### A computational survey of ionisation energy, electron affinity and band gap in single layers

This table collects r2SCAN results for the ionisation energy, electron affinity and band gap of 15 single layers. I performed the calculations with GPAW. The geometries come from an earlier relaxation with PBEsol, not from the method used for the properties.

```
crystal,ionisation energy (eV),electron affinity (eV),band gap (eV)
AlFeP2S6,4.417,3.801,0.6
InTe,5.235,3.666,1.6
HfPtSe4,5.331,4.927,0.4
AlGaPBr,5.587,4.909,0.7
ZrHfP2I2,5.754,4.334,1.4
ZrHf2Se6,5.787,5.031,0.8
ZrHfSe4,5.807,5.095,0.7
Zr2Hf2Se5S3,6.021,5.151,0.9
Na2SnH6O6,6.336,1.604,4.7
NaScI4,6.369,4.478,1.9
NaInI4,6.550,4.703,1.8
Hf2TiSnS8,6.606,5.761,0.8
Sc2Se3,6.620,4.922,1.7
GeSnO4,8.834,5.295,3.5
ZrTe2O8,9.448,6.058,3.4
```

As a rule, though not without exceptions, the crystals with a larger band gap are also those whose ionisation energy is higher. Compare InTe and ZrHfSe4. The band gap of InTe is larger (1.6 eV against 0.7 eV), but its ionisation energy is lower (5.235 eV against 5.807 eV), contrary to the tendency. In terms of band gap, Na2SnH6O6 (4.7 eV) and HfPtSe4 (0.4 eV) mark the two ends of the set. The 3 crystals that contain oxygen have a mean band gap of 3.9 eV, against 1.1 eV for the rest.